### Calculated maximum shift of a host atom and density of states near the Fermi level of tantalum interstitials

I calculated the maximum shift of a host atom and density of states near the Fermi level of 7 tantalum interstitials with PBEsol, using the unnamed code, and collect the results in the table below.

```
crystal     crystal structure                             defect  max. shift of a host atom (Å)  DOS within 0.4 eV of the Fermi level (states/eV per atom)
Ta2Nb2C3                  R3m  Ta interstitial, cell of 29 atoms                           2.18                                                      0.386
TaNbP2                     Cm  Ta interstitial, cell of 37 atoms                           1.61                                                      0.330
TaNbSi2C4                P3m1  Ta interstitial, cell of 33 atoms                           1.57                                                      0.298
BaTa3O6                   R3m  Ta interstitial, cell of 31 atoms                           1.07                                                      0.311
Ba2NaTa3O9              P-3m1  Ta interstitial, cell of 31 atoms                           1.00                                                      0.232
TaPbS2               P6_3/mmc  Ta interstitial, cell of 33 atoms                           0.95                                                      0.330
TiTaC                    Imma  Ta interstitial, cell of 25 atoms                           0.73                                                      0.565
```

The density of states near the Fermi level and the maximum shift of a host atom show no consistent relation across these crystals.